Using the unnamed code with r2SCAN, we obtained the volume per atom, minimum direct gap and density of 13 crystals that contain oxygen, listed below. Mean atomic masses are taken from the chemical formulas rather than from the calculations.

| crystal | structure | mean atomic mass (u) | volume per atom (Å³) | minimum direct gap (eV) | density (g/cm³) |
|---|---|---|---|---|---|
| NaTaO2 | P6_3/mmc | 59.0 | 10.825 | 1.92 | 9.05 |
| LaZrAlPbO6 | F-43m | 56.0 | 12.455 | 3.68 | 7.47 |
| SrWO4 | I4_1/a | 55.9 | 14.667 | 4.97 | 6.33 |
| Li2PbO2 | P2_12_12_1 | 50.6 | 13.438 | 2.47 | 6.25 |
| Li2NbBiO6 | R3 | 41.2 | 11.002 | 2.15 | 6.21 |
| Sr2ScNbO6 | P4/mmm | 40.9 | 13.309 | 1.30 | 5.10 |
| ScAl2InCd2O8 | Pm | 40.5 | 12.024 | 2.20 | 5.59 |
| Nb2O5 | Cmmm | 38.0 | 13.812 | 2.68 | 4.57 |
| AlInO3 | R-3c | 38.0 | 9.915 | 2.81 | 6.36 |
| KLiNbSbO6 | R3 | 35.7 | 11.959 | 3.43 | 4.95 |
| YAlGa2O6 | Cm | 35.1 | 11.538 | 3.72 | 5.06 |
| MgSeO4 | Cmcm | 27.9 | 12.086 | 4.16 | 3.83 |
| CaTiO3 | R3c | 27.2 | 11.337 | 3.31 | 3.98 |

In this set, the density spans 3.83 g/cm³ (MgSeO4) to 9.05 g/cm³ (NaTaO2). Crystals with a higher density tend to have a higher mean atomic mass as well. An exception appears for AlInO3 and Li2NbBiO6, where AlInO3 has the higher density (6.36 g/cm³ against 6.21 g/cm³) but a lower mean atomic mass (38.0 u against 41.2 u). For SrWO4 and Li2NbBiO6, the density is almost the same (6.33 g/cm³ and 6.21 g/cm³), while the mean atomic mass differs markedly (55.9 u and 41.2 u).